# Calculated defect formation energy and maximum gap near the Fermi level of point defects in crystals that contain gallium

For 9 point defects in crystals that contain gallium, the defect formation energy and maximum gap near the Fermi level given below were calculated with r2SCAN using the unnamed code.

\begin{tabular}{lrrrr}
\hline
crystal & crystal structure & defect & defect formation energy (eV) & max. gap near the Fermi level (eV) \\
\hline
AlGa2N3 & Cm & Cu interstitial, cell of 37 atoms & 6.601 & 2.6 \\
Ga2AsP & R3m & P vacancy, cell of 27 atoms & 4.054 & 1.0 \\
Ga2HgSe4 & I-4 & Hg-on-Ga antisite (site 1 of 2), cell of 35 atoms & 2.347 & 1.2 \\
YGaIn2N4 & Cm & Ga-on-Y antisite, cell of 32 atoms & 2.197 & 0.7 \\
Al5GaN6 & Cm & Ga-on-Al antisite (site 3 of 5), cell of 36 atoms & 1.985 & 4.2 \\
GaAlN2 & Cm & Ga-on-Al antisite (site 2 of 3), cell of 36 atoms & 1.967 & 3.4 \\
Al2Ga3InSb6 & Cm & In-on-Sb antisite (site 3 of 4), cell of 36 atoms & 1.787 & 0.3 \\
GaIn5Sb2P4 & C222 & Sb-on-P antisite, cell of 24 atoms & 0.464 & 0.4 \\
Al5GaAs3P3 & P3m1 & Ga-on-Al antisite (site 3 of 5), cell of 48 atoms & 0.384 & 1.7 \\
\hline
\end{tabular}

The In-on-Sb antisite in Al2Ga3InSb6 has the smallest maximum gap near the Fermi level (0.3 eV), and the Ga-on-Al antisite in Al5GaN6 the largest (4.2 eV). The defect formation energy of these crystals shows no clear dependence on their maximum gap near the Fermi level. The mean maximum gap near the Fermi level is 0.5 eV for the 3 crystals that contain indium and 2.4 eV for the remainder.

All defects are neutral. Their energies are given for atoms exchanged with the pure elements.